This table collects PBE+D3(BJ) results for the formation energy and shear modulus of 7 crystals of space group C2. I performed the calculations with VASP. Note on the mass column: these values follow from the formulas and were not computed.

```
crystal  formation energy (eV/atom)  shear modulus (GPa)  mean atomic mass (u)
TiCdCl6                     −1.4439                    6                  46.6
SeS2                        −0.0459                   12                  47.7
Te2S                        −0.0323                   21                  95.8
SeS                         −0.0053                   12                  55.5
TeSe11                      −0.0001                   19                  83.0
Se5S                         0.0004                   16                  71.2
TeSe5                        0.0030                   19                  87.1
```

The shear modulus ranges from 6 GPa for TiCdCl6 to 21 GPa for Te2S. A higher shear modulus mostly goes along with a higher mean atomic mass in this set. The 3 crystals that contain tellurium have a mean shear modulus of 20 GPa, against 12 GPa for the rest.